**Volume per atom and density of crystals that contain cobalt**

The table lists the volume per atom and density of 9 crystals that contain cobalt, calculated with PET-OMat-S in UPET 0.3.1. Unlike the other columns, the mean atomic mass needs no calculation beyond the formula.

```
crystal       structure  mean atomic mass (u)  volume per atom (Å³)  density (g/cm³)
CoNiB2           P4/mmm                 34.81                 7.788              7.4
MgZnCd2Co2O6         Cm                 44.03                13.742              5.3
Co2NiPt            P4mm                 92.91                12.250             12.6
TaAl10Co            R-3                 42.48                15.493              4.6
AlCoCuAg          I-4m2                 64.33                13.555              7.9
Fe3Co4Ni2Ge3      P-3m1                 61.55                11.838              8.6
TiTa2Co8W          P3m1                 88.76                12.360             11.9
Mn2Fe4CoPt       P4/mmm                 73.41                12.062             10.1
Co2Ni4PdPt         P2/m                 81.77                12.141             11.2
```

As a rule, a higher density goes with a higher mean atomic mass, though not in every case. Compare CoNiB2 with MgZnCd2Co2O6: density 7.4 g/cm³ against 5.3 g/cm³, mean atomic mass 34.81 u against 44.03 u. The density of CoNiB2 is higher, yet its mean atomic mass is lower.

MgZnCd2Co2O6 is less dense than CoNiB2 although its atoms are heavier. The reason is that they take up more room: 13.742 Å³ against 7.788 Å³ per atom. The 3 crystals that contain platinum have a mean density of 11.3 g/cm³, the others one of 7.6 g/cm³. Density ranges from 4.6 g/cm³ for TaAl10Co to 12.6 g/cm³ for Co2NiPt.